The table below lists the bulk modulus, Young's modulus, band gap and effective electron mass of 6 crystals of space group Cmc2_1, all calculated with r2SCAN in the unnamed code.

| crystal | bulk modulus (GPa) | Young's modulus (GPa) | band gap (eV) | electron mass (mₑ) |
|---|---|---|---|---|
| Si2SnC3 | 195.77 | 369.30 | 2.83 | 0.339 |
| Si2N2O | 135.84 | 244.54 | 5.61 | 0.460 |
| Ge2N2O | 85.34 | 156.99 | 3.39 | 0.320 |
| Si2Ge3Sn | 73.52 | 128.68 | 0.49 | 0.129 |
| Ti2N2O | 95.88 | 83.98 | 2.44 | 0.909 |
| Sr2ZnAsP | 49.09 | 73.78 | 0.91 | 0.184 |

When we compare the Young's modulus with the bulk modulus, we see that a higher Young's modulus usually comes with a higher bulk modulus. This does not hold for Ge2N2O and Ti2N2O, though: the Young's modulus of Ge2N2O is higher (156.99 GPa compared with 83.98 GPa), yet its bulk modulus is lower than that of Ti2N2O (85.34 GPa compared with 95.88 GPa). Looking at the bulk modulus, the two ends are Si2SnC3 (195.77 GPa) and Sr2ZnAsP (49.09 GPa).